### Computed maximum atomic spin moments for crystals of space group P6/mmm

Calculations with PBE in Quantum ESPRESSO supply the maximum atomic spin moments of 9 crystals of space group P6/mmm, which the following table sets side by side. We take the structures as relaxed with PBEsol and do not relax them again. The mean atomic mass is simple arithmetic on the formula, not an output of the calculations.

```
crystal	mean atomic mass (u)	max. spin moment of an atom (μB)
Y3Ni13B2	58	0.1
FeB2	26	0.6
AgRu3Si2	78	0.6
CrB2	25	0.7
CoRuSn2	99	0.8
NbFe6Ge6	66	1.5
FeCoSn2	88	1.9
FeSn	87	1.9
NbFe6Pb6	129	2.5
```

No crystal here has a maximum atomic spin moment above that of NbFe6Pb6, 2.5 μB, and none falls below that of Y3Ni13B2, 0.1 μB. Where the mean atomic mass is higher, the maximum atomic spin moment tends to be larger too. Compare Y3Ni13B2 with CrB2. The mean atomic mass is higher for Y3Ni13B2, 58 u against 25 u, and still the maximum atomic spin moment of Y3Ni13B2 is smaller: 0.1 μB against 0.7 μB. Split the table in two: 5 crystals contain iron and average a maximum atomic spin moment of 1.7 μB, and the remaining ones average 0.6 μB.